**Crystals of space group P3m1 that contain oxygen: product of resistivity and mean free path and lattice parameter a**

For 6 crystals of space group P3m1 that contain oxygen, the product of resistivity and mean free path and lattice parameter a below were calculated with PBEsol in the unnamed plane-wave code.

| crystal | resistivity × mean free path (×10⁻¹⁶ Ω m²) | a (Å) |
|---|---|---|
| NbAlCO | 31.11 | 3.184 |
| ZrHfCO | 21.50 | 3.174 |
| AlWCO | 14.55 | 2.990 |
| HfMoCO | 22.80 | 2.959 |
| NbVCO | 15.00 | 2.899 |
| TaMoCO | 10.45 | 2.881 |

- The product of resistivity and mean free path ranges from 10.45 ×10⁻¹⁶ Ω m² for TaMoCO to 31.11 ×10⁻¹⁶ Ω m² for NbAlCO.
- Where the product of resistivity and mean free path is larger, the lattice parameter a tends to be larger as well.
- An exception: HfMoCO has a larger product of resistivity and mean free path than ZrHfCO (22.80 ×10⁻¹⁶ Ω m² against 21.50 ×10⁻¹⁶ Ω m²), and still its lattice parameter a of 2.959 Å is smaller than that of ZrHfCO, 3.174 Å.

Calculations of this kind do not establish that all these crystals can be made, and some are known only on paper.